The table below lists the calculated change in volume per atom and distance to the site's neighbours of 13 point defects in crystals that contain oxygen. All values were obtained with PBE in VASP.

```
crystal,crystal structure,defect,change in volume (%),mean distance to neighbours (Å)
Bi2SeO2,I4/mmm,"Cl-doped, cell of 25 atoms",0.687,3.604
YAlO3,R-3c,12.5% Ba,2.242,2.502
NbO2,I4_1/a,"Bi-doped, cell of 24 atoms",5.423,2.304
MgZnO2,P3m1,12.5% La,5.589,2.251
ScNbPb2O6,Amm2,16.7% N,1.066,2.222
NaFeO2,C2/m,"Zn-doped, cell of 32 atoms",-1.212,2.212
TiO2,P2_1/c,12.5% Nb,1.113,2.051
WO3,P-42_1m,"Mo-doped, cell of 32 atoms",0.074,1.940
AlGaO3,Cm,8.33% N,1.226,1.924
CaMn2O4,Fddd,"Ge-doped, cell of 28 atoms",0.088,1.923
Zr3GeO8,I-42m,16.7% V,-1.716,1.860
SnSiO4,Cmmm,"N-doped, cell of 24 atoms",1.014,1.798
RbNa2BO3,Pmmn,16.7% H,33.593,1.261
```

The spread in change in volume per atom is bounded by Zr3GeO8 with 16.7% V, at -1.716 %, and RbNa2BO3 with 16.7% H, at 33.593 %. In this table, the distance to the site's neighbours and the change in volume per atom show no clear relation to each other.